# A table of films with (11-20) faces: density of states near the Fermi level, work function and surface energy

The table below lists the density of states near the Fermi level, work function and surface energy of 7 films with (11-20) faces, all calculated with PBE in VASP 6.6.1.

```
crystal,crystal structure,film,DOS within 0.2 eV of the Fermi level (states/eV per atom),work function (eV),surface energy (J/m²)
AuPtSn2(11-20),P-3m1,4.3 Å,0.334,4.13,0.531
HfTiSbP(11-20),P6_3mc,3.7 Å,0.689,4.62,1.065
Nb4CS2N(11-20),P-3m1,6.6 Å,0.612,3.97,1.472
ZrHfN2(11-20),P-6m2,9.5 Å,0.508,3.81,2.441
TiNb3N4(11-20),P-6m2,4.4 Å,0.793,3.78,2.735
TaSiC2(11-20),R3m,4.8 Å,0.294,4.43,1.873
ScVC2(11-20),R-3m,6.1 Å,0.254,3.35,2.280
```

The work function spans the range from 3.35 eV for ScVC2(11-20) to 4.62 eV for HfTiSbP(11-20). Where the surface energy is higher, the work function is usually smaller. The comparison of HfTiSbP(11-20) with AuPtSn2(11-20) goes against the trend. With 1.065 J/m² to 0.531 J/m², HfTiSbP(11-20) has the higher surface energy, but with 4.62 eV to 4.13 eV, its work function is the larger of the two.